Maximum shift of a host atom and gap between filled and empty levels of magnesium interstitials

Listed here are 7 magnesium interstitials with their maximum shift of a host atom and gap between filled and empty levels, as calculated with PBEsol in the unnamed code.

```
crystal	crystal structure	defect	max. shift of a host atom (Å)	gap between filled and empty levels (eV)
MgS	P6_3mc	Mg interstitial, cell of 65 atoms	0.21	0.000
MgTa2O6	Pmn2_1	Mg interstitial, cell of 37 atoms	0.24	0.000
Mg6NiO8	Fm-3m	Mg interstitial, cell of 31 atoms	0.24	0.142
Ba2MgP2	Ibam	Mg interstitial, cell of 31 atoms	0.50	0.000
MgZnO2	P3m1	Mg interstitial, +2% biaxial strain in the (0001) plane, cell of 37 atoms	1.20	0.708
MgSiN2	Pna2_1	Mg interstitial, cell of 33 atoms	1.52	0.851
Mg2SiSnN4	Pc	Mg interstitial, cell of 33 atoms	1.78	1.049
```

A larger maximum shift of a host atom mostly goes with a larger gap between filled and empty levels in this table. Compare the Mg interstitial in Ba2MgP2 and the Mg interstitial in Mg6NiO8. Although the maximum shift of a host atom of the Mg interstitial in Ba2MgP2 (0.50 Å) is larger than that of the Mg interstitial in Mg6NiO8 (0.24 Å), the gap between filled and empty levels of the Mg interstitial in Ba2MgP2 (0.000 eV) is smaller than that of the Mg interstitial in Mg6NiO8 (0.142 eV).